## Results for crystals of two elements: maximum zone-centre phonon frequency without LO shift and volume per atom

Calculations with SevenNet-0, carried out in SevenNet 0.13.0, provide the maximum zone-centre phonon frequency without LO shift and volume per atom of the 12 crystals of two elements listed below. The values of mean atomic mass were taken from the formulas and are not outputs of the calculations.

```json
[
  {"crystal": "Li3P", "structure": "P6/mmm", "max. phonon at Γ, no LO shift (cm⁻¹)": 475.14, "mean atomic mass (u)": 13, "volume per atom (Å³)": 20.586},
  {"crystal": "Sc2O3", "structure": "R3m", "max. phonon at Γ, no LO shift (cm⁻¹)": 594.26, "mean atomic mass (u)": 28, "volume per atom (Å³)": 12.570},
  {"crystal": "VO2", "structure": "rutile", "max. phonon at Γ, no LO shift (cm⁻¹)": 583.13, "mean atomic mass (u)": 28, "volume per atom (Å³)": 10.379},
  {"crystal": "Si3Sn", "structure": "R3m", "max. phonon at Γ, no LO shift (cm⁻¹)": 398.47, "mean atomic mass (u)": 51, "volume per atom (Å³)": 23.451},
  {"crystal": "Mg2Ag", "structure": "I4/mmm", "max. phonon at Γ, no LO shift (cm⁻¹)": 232.64, "mean atomic mass (u)": 52, "volume per atom (Å³)": 19.844},
  {"crystal": "TiCu", "structure": "C2/m", "max. phonon at Γ, no LO shift (cm⁻¹)": 253.71, "mean atomic mass (u)": 56, "volume per atom (Å³)": 14.670},
  {"crystal": "Ta6O13", "structure": "C2/m", "max. phonon at Γ, no LO shift (cm⁻¹)": 776.24, "mean atomic mass (u)": 68, "volume per atom (Å³)": 13.807},
  {"crystal": "Gd2O3", "structure": "P-3m1", "max. phonon at Γ, no LO shift (cm⁻¹)": 452.57, "mean atomic mass (u)": 72, "volume per atom (Å³)": 14.464},
  {"crystal": "NbMo", "structure": "CsCl type", "max. phonon at Γ, no LO shift (cm⁻¹)": 133.61, "mean atomic mass (u)": 94, "volume per atom (Å³)": 17.022},
  {"crystal": "NbRu", "structure": "P4/mmm", "max. phonon at Γ, no LO shift (cm⁻¹)": 52.25, "mean atomic mass (u)": 97, "volume per atom (Å³)": 16.174},
  {"crystal": "Ag3Ru7", "structure": "P-6m2", "max. phonon at Γ, no LO shift (cm⁻¹)": 250.19, "mean atomic mass (u)": 103, "volume per atom (Å³)": 15.140},
  {"crystal": "Ta2C", "structure": "CdI2 type", "max. phonon at Γ, no LO shift (cm⁻¹)": 557.20, "mean atomic mass (u)": 125, "volume per atom (Å³)": 14.028}
]
```

The highest maximum zone-centre phonon frequency without LO shift in the table belongs to Ta6O13 (776.24 cm⁻¹). The lowest belongs to NbRu (52.25 cm⁻¹). A tendency is apparent: where the volume per atom is larger, the maximum zone-centre phonon frequency without LO shift is usually lower. One exception is Li3P, compared with Ag3Ru7. Although the volume per atom of Li3P is larger (20.586 Å³ against 15.140 Å³), its maximum zone-centre phonon frequency without LO shift (475.14 cm⁻¹) is higher than that of Ag3Ru7 (250.19 cm⁻¹). The 4 crystals that contain oxygen have a mean maximum zone-centre phonon frequency without LO shift of 601.55 cm⁻¹, compared with 294.15 cm⁻¹ for the remaining crystals.